**Table of crystals that contain potassium with band gap and volume per atom**

The table lists 9 crystals that contain potassium. For each crystal it gives the band gap and volume per atom. All values were calculated with PBE in Quantum ESPRESSO.

```
crystal,structure,band gap (eV),volume per atom (Å³)
K2Zn3P2Br2,Ima2,2.2,28.274
KGe2Br5,I4/mcm,2.1,32.556
K2PdC2,P-3m1,1.4,24.428
K2LiP,Cmcm,0.9,28.765
K2NaNb3S9,P3m1,0.5,23.981
KSnI3,cubic perovskite,0.4,49.245
CsKNa2,P4/mmm,0.0,62.565
KRu2BiO6,P4/mmm,0.0,12.348
K3Co2Cl7,I4/mmm,0.0,25.077
```

The volume per atom does not follow the band gap in any clear way here.